# Calculated values of maximum zone-centre phonon frequency without LO shift, minimum optical phonon frequency and density of states near the Fermi level for crystals of space group Cmmm

This brief records the maximum zone-centre phonon frequency without LO shift, minimum optical phonon frequency and density of states near the Fermi level calculated for 8 crystals of space group Cmmm. All values came from AM05 calculations run in SIESTA.

| crystal | max. phonon at Γ, no LO shift (cm⁻¹) | min. optical phonon at Γ (cm⁻¹) | DOS within 0.2 eV of the Fermi level (states/eV per atom) |
|---|---|---|---|
| WGeO4 | 672 | 90 | 0.3 |
| VSi | 436 | −60 | 0.7 |
| TiSi | 374 | 159 | 0.5 |
| VSnS4 | 358 | −71 | 0.5 |
| HfSi | 322 | 101 | 0.4 |
| BaCd2S3 | 291 | −35 | 0.1 |
| VW3 | 278 | 99 | 0.5 |
| WMo | 255 | 146 | 0.5 |

The density of states near the Fermi level was highest for VSi, with 0.7 states/eV per atom, and lowest for BaCd2S3, with 0.1 states/eV per atom. The density of states near the Fermi level and the maximum zone-centre phonon frequency without LO shift showed no evident connection across these crystals. The 3 crystals that contain vanadium had a mean density of states near the Fermi level of 0.6 states/eV per atom. The others had a mean of 0.4 states/eV per atom.

Negative entries in the phonon table stood for imaginary frequencies, which indicated that the structure was not stable in this form.